# Computed density and band gap for a set of crystals of space group I-4m2 that contain phosphorus

Table 1 gives calculated values of density and band gap for 8 crystals of space group I-4m2 that contain phosphorus. The calculations used r2SCAN and were run in VASP.

| crystal | density (g/cm³) | band gap (eV) |
|---|---|---|
| Al2In3P5 | 3.91 | 1.7 |
| In2BP3 | 4.52 | 0.6 |
| In5SbP4 | 4.96 | 0.4 |
| GaSb2As2P | 4.97 | 0.0 |
| Ga2BP3 | 3.93 | 0.9 |
| AlGa2In2P5 | 4.09 | 1.8 |
| Ga2InBi2P | 6.58 | 0.0 |
| Al2BP3 | 2.51 | 1.2 |

Moving one element down its group gives the series Al2BP3 1.2 eV, Ga2BP3 0.9 eV, In2BP3 0.6 eV. The band gap goes down with each step. Crystals with a higher density tend to have a smaller band gap. One exception concerns AlGa2In2P5 and Al2BP3. Of the two, AlGa2In2P5 has the higher density, at 4.09 g/cm³ compared with 2.51 g/cm³. Its band gap of 1.8 eV is nevertheless larger than the 1.2 eV found for Al2BP3. The mean band gap is 1.6 eV over the 3 crystals that contain aluminium. Over all other crystals it is 0.4 eV.